Minimum direct gaps calculated for crystals with the wurtzite structure

I calculated the minimum direct gaps of 11 crystals with the wurtzite structure with HSEsol, using VASP 6.6.1, and collected the results in the following table. The atomic positions and cell shapes came from an earlier relaxation with PBE. Unlike the other columns, the mean atomic mass did not come from the calculations, since it follows from the formula alone.

| crystal | minimum direct gap (eV) | mean atomic mass (u) |
|---|---|---|
| AlSb | 1.56 | 74.4 |
| GaP | 2.01 | 50.3 |
| CuBr | 2.04 | 71.7 |
| CuCl | 2.26 | 49.5 |
| ZnO | 2.29 | 40.7 |
| GaN | 2.93 | 41.9 |
| ZnS | 3.15 | 48.7 |
| BeTe | 3.45 | 68.3 |
| SiC | 4.96 | 20.0 |
| AlN | 5.33 | 20.5 |
| BN | 9.84 | 12.4 |

Crystals with a larger minimum direct gap tended to have a lower mean atomic mass. This did not hold for BeTe and ZnO. The minimum direct gap of BeTe was larger, 3.45 eV against 2.29 eV, yet its mean atomic mass was higher, 68.3 u against 40.7 u.